For 9 point defects in crystals that contain tellurium we have calculated the distance to the site's neighbours and change in volume per atom with PBE, and the runs were done in the unnamed code. The results are tabulated below.

| crystal | crystal structure | defect | mean distance to neighbours (Å) | change in volume (%) |
|---|---|---|---|---|
| ReMoTe2S2 | Imm2 | 25% N | 2.005 | -1.6 |
| TeSe | C2 | P-doped, cell of 36 atoms | 2.307 | -2.2 |
| CdHgTeS | R3m | As-doped, cell of 28 atoms | 2.608 | 0.3 |
| CdHg3Te4 | P-43m | 6.25% As | 2.621 | -1.6 |
| B2Te5 | I4/m | Ge-doped, cell of 28 atoms | 2.697 | 2.6 |
| CdPbTeS | R3m | 25% As | 2.925 | 0.4 |
| CdHg2Te3 | P3m1 | Br-doped, cell of 24 atoms | 3.139 | 1.7 |
| SnPb4Te2S3 | Fmm2 | Sb-doped, cell of 30 atoms | 3.143 | 1.5 |
| SnTe | rock salt | Bi-doped, cell of 32 atoms | 3.222 | 0.4 |

For distance to the site's neighbours, the extremes are Bi-doped SnTe at 3.222 Å and ReMoTe2S2 with 25% N at 2.005 Å, the former being the largest and the latter the smallest in the set. By and large, the change in volume per atom rises with the distance to the site's neighbours. Crystals whose distance to the site's neighbours is larger tend to have a change in volume per atom that is larger. Bi-doped SnTe goes against this: its distance to the site's neighbours is larger than that of Ge-doped B2Te5 (3.222 Å against 2.697 Å), yet its change in volume per atom is smaller (0.4 % against 2.6 %).